rSCAN calculations in VASP gave the minimum direct gap, ionisation energy and electron affinity listed here for 8 films that contain indium. Before these calculations, the crystal structures had been relaxed with r2SCAN.

```
crystal,crystal structure,film,minimum direct gap (eV),ionisation energy (eV),electron affinity (eV)
GaInP2(11-20),R3m,8.0 Å,1.904,5.600,4.0
InCl(001),Cmcm,9.0 Å,2.269,5.453,3.3
AlGaInAs3(11-20),P3m1,8.2 Å,1.613,5.403,4.0
InN(10-10),wurtzite,12.4 Å,0.347,5.318,5.0
InAlSb2(11-20),P3m1,8.9 Å,1.627,5.176,3.9
Al2GaInSb4(010),Cm,11.0 Å,0.935,4.961,4.1
In3SbP2(010),Imm2,12.9 Å,0.727,4.844,4.1
Sc5InN6(100),C2/m,6.8 Å,1.190,3.953,2.8
```

Where the minimum direct gap is larger, the electron affinity is usually smaller. GaInP2(11-20) goes against this: its minimum direct gap is larger than that of Sc5InN6(100) (1.904 eV against 1.190 eV), yet its electron affinity is larger (4.0 eV against 2.8 eV). The minimum direct gap ranges from 0.347 eV for InN(10-10) to 2.269 eV for InCl(001).